**Minimum direct gaps of crystals that contain oxygen**

We calculated the minimum direct gaps of 8 crystals that contain oxygen. The method was DSH, and the program was VASP 6.6.1. Before these calculations, all structures had been relaxed with r2SCAN. Unlike the other columns, the mean atomic mass follows directly from the formula.

```
crystal	structure	minimum direct gap (eV)	mean atomic mass (u)
BaO	rock salt	4.7	76.66
Ba2TaBiO6	R-3	4.4	76.06
Hf2SiGeO8	I-4m2	8.2	48.81
AlAgO2	P6_3/mmc	4.8	41.71
GeO2	P1	8.8	34.88
Y2Si2O7	C2/m	8.5	31.45
Ti2SiGeO8	I-4m2	5.3	27.04
MgSO4	Cmcm	10.6	20.06
```

Crystals with a higher mean atomic mass mostly have a smaller minimum direct gap. There are exceptions. Among the departures from this tendency is GeO2. Its mean atomic mass of 34.88 u exceeds the 27.04 u of Ti2SiGeO8, whereas its minimum direct gap (8.8 eV) is larger than the 5.3 eV found for Ti2SiGeO8. Of all crystals here, MgSO4 has the largest minimum direct gap. Its value is 10.6 eV. The smallest minimum direct gap belongs to Ba2TaBiO6, with 4.4 eV.